Density and maximum atomic spin moment of crystals that contain cobalt

The table below lists the density and maximum atomic spin moment of 12 crystals that contain cobalt, calculated with PBE in the unnamed plane-wave code. No calculation was needed for the mean atomic mass, which is obtained from the formula.

\begin{tabular}{lrrrr}
\hline
crystal & structure & density (g/cm³) & mean atomic mass (u) & max. spin moment of an atom (μB) \\
\hline
Li2TiCoO4 & P-1 & 4.26 & 23.1 & 2.4 \\
CoPO4 & P3\_121 & 2.94 & 25.7 & 2.7 \\
FeCoB2 & Pbcm & 7.20 & 34.1 & 1.0 \\
CsLiCoF4 & P4/mmm & 3.84 & 39.3 & 2.4 \\
Fe2Co3NiP4 & Pmm2 & 6.70 & 47.1 & 1.1 \\
Fe7Co6Ni & P2/m & 8.26 & 57.4 & 2.8 \\
Mn2FeCo2Ni2Cu & P4mm & 8.25 & 58.1 & 3.1 \\
CoCu2 & fluorite & 7.30 & 62.0 & 1.6 \\
Fe5Co2Pd3 & P4/mmm & 9.18 & 71.6 & 3.1 \\
Co2Pd2SiGe & Pm & 9.07 & 71.9 & 0.8 \\
InFeCo4NiSb & R-3m & 9.18 & 73.4 & 2.9 \\
In6Co2CuAu3 & P2/m & 9.70 & 121.8 & 1.0 \\
\hline
\end{tabular}

Of the crystals in the table, In6Co2CuAu3 has the highest density (9.70 g/cm³) and CoPO4 the lowest density (2.94 g/cm³). If the crystals are compared in pairs, the one with the higher density usually also has the higher mean atomic mass. Compare Fe7Co6Ni with CoCu2: Fe7Co6Ni has the higher density (8.26 g/cm³ against 7.30 g/cm³) but the lower mean atomic mass (57.4 u against 62.0 u). Density is the mean atomic mass divided by the volume per atom. For CoCu2 the mean atomic mass is higher than for Fe7Co6Ni, but the volume per atom is larger as well (14.1 Å³ against 11.5 Å³), and this is enough to make CoCu2 the less dense of the two.